# The substitution energy, change in volume per atom, distance to the site's neighbours and maximum gap near the Fermi level of point defects in crystals that contain cadmium from calculation

For 12 point defects in crystals that contain cadmium, the substitution energy, change in volume per atom, distance to the site's neighbours and maximum gap near the Fermi level were computed with the unnamed code using r2SCAN. The values are collected in the table below.

| crystal | crystal structure | defect | substitution energy (eV) | change in volume (%) | mean distance to neighbours (Å) | max. gap near the Fermi level (eV) |
|---|---|---|---|---|---|---|
| CdSbS2Br | C2/m | Al-doped, cell of 30 atoms | 0.1 | 0.09 | 2.508 | 1.74 |
| CdTe | wurtzite | Si-doped, cell of 36 atoms | 3.7 | -1.51 | 2.583 | 1.02 |
| CdAs2 | I4_122 | Hf-doped, cell of 24 atoms | 0.9 | -0.94 | 2.650 | 0.22 |
| MgZn4CdO6 | Cm | Al-doped, cell of 24 atoms | -2.6 | -0.23 | 1.810 | 1.24 |
| CdSe | wurtzite | C-doped, cell of 36 atoms | 6.5 | -2.58 | 2.305 | 0.36 |
| Mg2Cd3Se5 | I-4m2 | I-doped, cell of 50 atoms | 1.4 | 1.98 | 3.026 | 1.78 |
| Y2CdS4 | spinel | Tl-doped, cell of 28 atoms | 1.4 | 1.63 | 2.701 | 0.60 |
| CdP2 | Pna2_1 | Au-doped, cell of 24 atoms | 1.0 | -1.70 | 2.478 | 1.47 |
| InCdAgSe3 | Cm | Na-doped, cell of 36 atoms | -0.1 | 0.22 | 2.766 | 0.38 |
| Cd5HgS6 | P3m1 | Sb-doped, cell of 36 atoms | 2.9 | 1.83 | 2.753 | 0.65 |
| ZnCd5Se2S4 | Cm | Cl-doped, cell of 24 atoms | 0.8 | 2.53 | 2.755 | 1.34 |
| MgCdPI | P3m1 | As-doped, −1% biaxial strain in the (0001) plane, cell of 36 atoms | 0.0 | 0.29 | 2.544 | 0.76 |

Where the change in volume per atom is larger, the distance to the site's neighbours is usually larger too. The tendency is not without exceptions. Thus Al-doped CdSbS2Br has a larger change in volume per atom than Si-doped CdTe (0.09 % against -1.51 %), yet its distance to the site's neighbours is smaller: 2.508 Å compared with 2.583 Å. At the upper end of the change in volume per atom values stands Cl-doped ZnCd5Se2S4 with 2.53 %. The lower end is held by C-doped CdSe, with -2.58 %. A mean change in volume per atom of 1.52 % holds for the 4 crystals that contain sulfur, and one of -0.56 % for all other entries.